Maximum atomic spin moment, mean nearest-neighbour distance and density of crystals of space group P2_1/m

The maximum atomic spin moment, mean nearest-neighbour distance and density of 6 crystals of space group P2_1/m were calculated with PBEsol in VASP and are gathered in the table that follows. The column of mean atomic masses is derived from the formulas and is independent of the calculations.

| crystal | max. spin moment of an atom (μB) | mean atomic mass (u) | mean nearest-neighbour distance (Å) | density (g/cm³) |
|---|---|---|---|---|
| ZrCrAgS4 | 2.72 | 54.2 | 2.47 | 4.766 |
| FeHSe2 | 0.59 | 53.7 | 2.05 | 5.584 |
| Mn2SO | 3.96 | 39.5 | 2.16 | 4.978 |
| FeCo | 2.54 | 57.4 | 2.39 | 8.751 |
| CrCdO2 | 3.10 | 49.1 | 1.99 | 5.737 |
| K2CoI4 | 2.22 | 92.1 | 2.82 | 3.919 |

- As a rule, though with exceptions, a crystal whose mean nearest-neighbour distance is larger also has a higher mean atomic mass.
- Not every pair follows it, however. For ZrCrAgS4 the mean nearest-neighbour distance is 2.47 Å and for FeCo it is 2.39 Å, so ZrCrAgS4 has the larger mean nearest-neighbour distance, but its mean atomic mass of 54.2 u is lower than the 57.4 u found for FeCo.
- The mean nearest-neighbour distance ranges from 1.99 Å for CrCdO2 to 2.82 Å for K2CoI4.